Table of maximum shift of a host atom and outward shift of the neighbours for point defects in crystals that contain gold

Here are maximum shift of a host atom and outward shift of the neighbours for 14 point defects in crystals that contain gold. The calculations used MACE-MPA-0 and were carried out in MACE.

```
crystal     crystal structure                                                       defect  max. shift of a host atom (Å)  mean outward shift of neighbours (Å)
Mg2Au3                  P-3m1                          Au-on-Mg antisite, cell of 30 atoms                           0.57                                 −0.01
ThAu2                  P6/mmm                          Au-on-Th antisite, cell of 36 atoms                           0.14                                 −0.03
Au                        bcc                                 Au vacancy, cell of 31 atoms                           0.10                                 −0.10
InAuO2                   R-3m                          Au-on-In antisite, cell of 28 atoms                           0.12                                  0.12
Li2AuGe                 F-43m  Au-on-Li antisite (next to 4 Ge and 4 Li), cell of 32 atoms                           0.07                                  0.00
AuSb2                    Pa-3                                 Au vacancy, cell of 23 atoms                           0.27                                 −0.22
Sr2Au2AsP               P-6m2                  Au vacancy (next to 3 As), cell of 23 atoms                           0.13                                 −0.13
Ni4CuAuSn2               R-3m                                 Au vacancy, cell of 31 atoms                           0.09                                 −0.06
ZnAu                CsCl type                                 Au vacancy, cell of 31 atoms                           0.11                                 −0.11
ThAu                     Cmcm                          Au-on-Th antisite, cell of 24 atoms                           0.30                                  0.09
NiAu                     R-3m                                 Ni vacancy, cell of 31 atoms                           0.17                                  0.04
LiAuO                    Cmme                                 Li vacancy, cell of 23 atoms                           0.47                                  0.07
AuSn4                    C2/c                                 Au vacancy, cell of 29 atoms                           0.25                                 −0.19
CsAuBr3                I4/mmm                                 Cs vacancy, cell of 29 atoms                           0.15                                  0.07
```

Knowing the outward shift of the neighbours of a crystal here says little about its maximum shift of a host atom.